This table holds electron affinity, minimum direct gap and surface energy for 11 films with (0001) faces, all calculated in VASP at the LDA level.

| crystal | crystal structure | film | electron affinity (eV) | minimum direct gap (eV) | surface energy (J/m²) |
|---|---|---|---|---|---|
| Bi(0001) | R-3m | 3.8 Å | 4.47 | 0.46 | 0.315 |
| GeO2(0001) | P3_121 | 7.5 Å | 5.61 | 2.92 | 1.012 |
| GaInO3(0001) | R-3 | 4.7 Å | 4.25 | 1.40 | 1.479 |
| GeS2(0001) | P3_221 | 9.2 Å | 5.43 | 1.51 | 0.666 |
| LiNbO3(0001) | R-3 | 4.6 Å | 2.85 | 4.07 | 0.387 |
| Al2O3(0001) | R-3c | 6.5 Å | 2.07 | 5.01 | 1.990 |
| Ge3N4(0001) | P6_3/m | 4.6 Å | 5.95 | 0.47 | 2.470 |
| CdSnO3(0001) | R-3 | 19.7 Å | 5.22 | 1.47 | 0.751 |
| In2S3(0001) | R-3c | 8.7 Å | 5.29 | 1.73 | 0.189 |
| Ag3AuS2(0001) | R32 | 5.5 Å | 5.14 | 0.54 | 0.926 |
| ScInO3(0001) | R-3 | 4.7 Å | 3.52 | 2.14 | 1.514 |

No clear link between surface energy and minimum direct gap appears in these data. Ge3N4(0001) has the highest surface energy, 2.470 J/m². In2S3(0001) has the lowest, 0.189 J/m².